Below are 16 crystals of four elements. Their longitudinal speed of sound and Poisson's ratio come from calculations with MACE-MPA-0, run in MACE 0.3.16. Keep in mind that the mean atomic mass is fixed by the formula. It is not an outcome of the calculations.

| crystal | structure | mean atomic mass (u) | longitudinal speed of sound (km/s) | Poisson's ratio |
|---|---|---|---|---|
| Ca6SnPbO2 | Fm-3m | 60 | 5.1 | 0.21 |
| Cs2NbSbO6 | Fm-3m | 58 | 6.3 | 0.22 |
| Zr2Ti2SeS7 | Cm | 48 | 4.7 | 0.26 |
| Y2Si3N4O3 | P-42_1m | 31 | 8.3 | 0.27 |
| Ba2TiPbO6 | Fm-3m | 63 | 5.7 | 0.27 |
| GaInCdS4 | P222 | 61 | 3.9 | 0.29 |
| BeSnPb2Te4 | P2/m | 132 | 2.7 | 0.30 |
| ZnAlSbSe | R3m | 73 | 4.2 | 0.30 |
| MgZn3Te2Se2 | Pm | 79 | 3.9 | 0.31 |
| Al5InWO12 | P1 | 33 | 7.3 | 0.31 |
| Zn2SiGeAs4 | Pc | 66 | 4.8 | 0.31 |
| Sr2ZrSnO6 | Amm2 | 48 | 6.1 | 0.33 |
| Ca2LaIrO6 | R-3 | 51 | 5.6 | 0.33 |
| AlIn2BO6 | R32 | 36 | 6.4 | 0.33 |
| PdPt3Bi7Sb | R3 | 190 | 3.1 | 0.36 |
| LaSc2S4Br | P4/mmm | 55 | 5.0 | 0.37 |

The longitudinal speed of sound does not follow the Poisson's ratio in any obvious way. Neither one rises or falls with the other across the table. It helps to look at a subset. Among the crystals, 3 contain lead. Their mean Poisson's ratio is 0.26, against 0.31 for the remaining ones.